Below are the minimum optical phonon frequency, volume per atom and maximum zone-centre phonon frequency without LO shift of 9 crystals of the Cu3Au type. Each value was computed with vdW-DF-cx in SIESTA.

```json
[
  {"crystal": "Ni3Pt", "min. optical phonon at Γ (cm⁻¹)": 174.86, "volume per atom (Å³)": 11.8, "max. phonon at Γ, no LO shift (cm⁻¹)": 289},
  {"crystal": "Cu3Pt", "min. optical phonon at Γ (cm⁻¹)": 140.76, "volume per atom (Å³)": 12.5, "max. phonon at Γ, no LO shift (cm⁻¹)": 251},
  {"crystal": "LuIn3", "min. optical phonon at Γ (cm⁻¹)": 88.11, "volume per atom (Å³)": 23.5, "max. phonon at Γ, no LO shift (cm⁻¹)": 143},
  {"crystal": "YIn3", "min. optical phonon at Γ (cm⁻¹)": 95.87, "volume per atom (Å³)": 24.1, "max. phonon at Γ, no LO shift (cm⁻¹)": 168},
  {"crystal": "MgIn3", "min. optical phonon at Γ (cm⁻¹)": 59.25, "volume per atom (Å³)": 24.6, "max. phonon at Γ, no LO shift (cm⁻¹)": 163},
  {"crystal": "LaIn3", "min. optical phonon at Γ (cm⁻¹)": 67.90, "volume per atom (Å³)": 26.5, "max. phonon at Γ, no LO shift (cm⁻¹)": 138},
  {"crystal": "YPb3", "min. optical phonon at Γ (cm⁻¹)": 66.05, "volume per atom (Å³)": 28.3, "max. phonon at Γ, no LO shift (cm⁻¹)": 125},
  {"crystal": "NaPb3", "min. optical phonon at Γ (cm⁻¹)": 48.43, "volume per atom (Å³)": 29.3, "max. phonon at Γ, no LO shift (cm⁻¹)": 142},
  {"crystal": "CaPb3", "min. optical phonon at Γ (cm⁻¹)": 37.73, "volume per atom (Å³)": 29.5, "max. phonon at Γ, no LO shift (cm⁻¹)": 154}
]
```

The volume per atom ranges from 11.8 Å³ for Ni3Pt to 29.5 Å³ for CaPb3. As a rule, a larger volume per atom goes with a lower minimum optical phonon frequency, though not in every case. The tendency does not hold for YIn3 and LuIn3. The volume per atom of YIn3, 24.1 Å³, is larger than that of LuIn3, 23.5 Å³, but its minimum optical phonon frequency, 95.87 cm⁻¹, is higher than the 88.11 cm⁻¹ of LuIn3. Of the crystals in the table, 3 contain lead. Their mean volume per atom is 29.0 Å³, against 20.5 Å³ for the remaining crystals.